The table lists 14 crystals that contain ruthenium together with their maximum atomic spin moment and density of states near the Fermi level, calculated with LDA in VASP. Before these calculations, the structures were relaxed with PBEsol.

```
crystal      structure  max. spin moment of an atom (μB)  DOS within 0.2 eV of the Fermi level (states/eV per atom)
Co7Ru           P4/mmm                             1.564                                                       1.53
Ce2AlRuO6       P4/mmm                             0.783                                                       1.41
AgRu            P4/mmm                             0.000                                                       1.39
AlCoNiRu         F-43m                             0.824                                                       1.18
AlCoRu            Cmcm                             1.330                                                       1.13
CoRu3            P-6m2                             0.985                                                       0.97
Mn3In2Ru3C2       P4mm                             2.182                                                       0.78
ZrMn2Ru4Mo        R-3m                             3.187                                                       0.78
SrRuO3          I4/mcm                             0.778                                                       0.75
LaRu2BiO6          R32                             0.585                                                       0.72
BaSrRu2O6         Imm2                             0.888                                                       0.72
SrRuO3          P4/mbm                             0.978                                                       0.66
Sr2TaRuO6       P4/mmm                             0.551                                                       0.36
Sr2ZrRuO6         I4/m                             1.376                                                       0.31
```

- The highest density of states near the Fermi level in the table belongs to Co7Ru, with 1.53 states/eV per atom, and the lowest to Sr2ZrRuO6, with 0.31 states/eV per atom.
- A relation between the maximum atomic spin moment and the density of states near the Fermi level is not apparent from these data.
- The mean density of states near the Fermi level is 0.56 states/eV per atom over the 5 crystals that contain strontium and 1.10 states/eV per atom over the remaining ones.
- A similar maximum atomic spin moment does not imply a similar density of states near the Fermi level. For Ce2AlRuO6 and SrRuO3 (I4/mcm) the maximum atomic spin moment is 0.783 μB and 0.778 μB, while the density of states near the Fermi level is 1.41 states/eV per atom and 0.75 states/eV per atom.